### Exercise: density, bulk modulus and mean nearest-neighbour distance of crystals of space group P6_322

We consider 7 crystals of space group P6_322. For each of them, density, bulk modulus and mean nearest-neighbour distance were calculated with PET-OMAD-S, using UPET 0.3.1.

\begin{tabular}{lrrr}
\hline
crystal & density (g/cm³) & bulk modulus (GPa) & mean nearest-neighbour distance (Å) \\
\hline
Nb3CN2 & 8.3 & 299 & 2.20 \\
Nb3C2N & 8.2 & 292 & 2.21 \\
Hf3CN2 & 13.6 & 228 & 2.27 \\
LiTaO3 & 8.0 & 184 & 2.00 \\
Al5W & 5.8 & 141 & 2.74 \\
Al5Mo & 4.2 & 127 & 2.74 \\
NbAl5 & 4.0 & 103 & 2.79 \\
\hline
\end{tabular}

Look at the column for the bulk modulus. Its largest entry, 299 GPa, is that of Nb3CN2. Its smallest entry, 103 GPa, is that of NbAl5. Next we compare the bulk modulus with the density. Crystals with a higher bulk modulus mostly have a higher density as well. An example against the trend is Nb3CN2 compared with Hf3CN2. With 299 GPa against 228 GPa, Nb3CN2 has the higher bulk modulus. Its density, however, is lower: 8.3 g/cm³ against 13.6 g/cm³. Consider only the 3 crystals that contain carbon. Their mean bulk modulus comes to 273 GPa. The remaining crystals give a mean of 139 GPa.